Point defects in crystals that contain nitrogen: defect formation energy, maximum shift of a host atom and outward shift of the neighbours

The table below lists the defect formation energy, maximum shift of a host atom and outward shift of the neighbours of 8 point defects in crystals that contain nitrogen, all calculated with SevenNet-0+D3(BJ) in SevenNet 0.13.0.

| crystal | crystal structure | defect | defect formation energy (eV) | max. shift of a host atom (Å) | mean outward shift of neighbours (Å) |
|---|---|---|---|---|---|
| AlGaPN | P3m1 | P vacancy (next to 1 Al and 3 Ga), −1% biaxial strain in the (0001) plane, cell of 31 atoms | 0.62 | 0.437 | -0.229 |
| Li3N | P6/mmm | Li vacancy (2-fold site), cell of 31 atoms | 1.81 | 0.096 | 0.031 |
| YScAl2In2N6 | P3m1 | N vacancy (site 2 of 6), cell of 35 atoms | 1.81 | 0.253 | 0.068 |
| Sc2AlGaN4 | I-4 | Ga-on-Al antisite, cell of 32 atoms | 1.88 | 0.059 | 0.059 |
| Hf2BrN2Cl | R3m | Br vacancy, cell of 23 atoms | 3.02 | 0.061 | 0.002 |
| Al2GaInN4 | Cm | N vacancy (site 8 of 8), cell of 31 atoms | 3.21 | 0.286 | -0.053 |
| TiSiN2O | Cc | O vacancy, cell of 29 atoms | 6.03 | 0.312 | -0.232 |
| Si3Ge3N8 | Pm | Ge vacancy (site 2 of 3), cell of 27 atoms | 8.82 | 0.190 | -0.056 |

The values of outward shift of the neighbours span the interval between the O vacancy in TiSiN2O, at -0.232 Å, and the N vacancy in YScAl2In2N6, at 0.068 Å. A larger maximum shift of a host atom usually goes together with a smaller outward shift of the neighbours in this table. Not every pair follows this rule. With 0.253 Å against 0.061 Å, the N vacancy in YScAl2In2N6 has a larger maximum shift of a host atom than the Br vacancy in Hf2BrN2Cl, but its outward shift of the neighbours is larger: 0.068 Å compared with 0.002 Å.

Defect energies here refer to neutral defects and to atoms exchanged with the pure elements.